## Comparing ionisation energy and minimum direct gap in films that contain cadmium

Here we have 14 films that contain cadmium, and for each one the table lists the ionisation energy and minimum direct gap, all calculated with LDA in VASP. For the structures, we used ones already relaxed with r2SCAN, a separate method from the one used here.

| crystal | crystal structure | film | ionisation energy (eV) | minimum direct gap (eV) |
|---|---|---|---|---|
| NaCdSb(010) | Pnma | 9.4 Å | 3.991 | 0.24 |
| Cd3Te2Se(010) | Imm2 | 20.2 Å | 5.499 | 0.72 |
| ZnCd2Te2Se(010) | Imm2 | 8.8 Å | 5.427 | 1.02 |
| MgCdTe2(11-20) | P3m1 | 4.6 Å | 6.016 | 2.49 |
| CsCdBr3(10-10) | P6_3/mmc | 13.2 Å | 5.955 | 2.85 |
| CdGeAs2(110) | I-42d | 4.2 Å | 5.519 | 0.93 |
| CdHgTeSe(11-20) | P3m1 | 6.8 Å | 5.718 | 1.19 |
| Zn2CdSe3(11-20) | P3m1 | 6.1 Å | 5.902 | 1.61 |
| CdS(10-10) | wurtzite | 7.1 Å | 6.180 | 1.49 |
| InCdSbS(11-20) | R3m | 6.6 Å | 5.343 | 1.07 |
| CdSnAs2(11-20) | R-3m | 4.0 Å | 5.392 | 1.38 |
| Cd2TeSe(110) | Pmn2_1 | 8.0 Å | 5.592 | 0.91 |
| BeCd4Te3Se2(010) | Cm | 8.7 Å | 5.726 | 1.47 |
| CdTe(11-20) | wurtzite | 9.2 Å | 5.623 | 1.50 |

If we look down the ionisation energy column, CdS(10-10) has the highest ionisation energy, 6.180 eV, while NaCdSb(010) has the lowest ionisation energy, 3.991 eV. Most of the time, the crystal with the higher ionisation energy is also the one with the larger minimum direct gap.

Not every pair fits. With 5.592 eV, Cd2TeSe(110) has a higher ionisation energy than CdSnAs2(11-20) (5.392 eV), and still its minimum direct gap of 0.91 eV is smaller than that of CdSnAs2(11-20), 1.38 eV. A pair worth pointing out is CsCdBr3(10-10) and Zn2CdSe3(11-20), whose ionisation energy is nearly equal at 5.955 eV and 5.902 eV while their minimum direct gap clearly isn't, at 2.85 eV and 1.61 eV.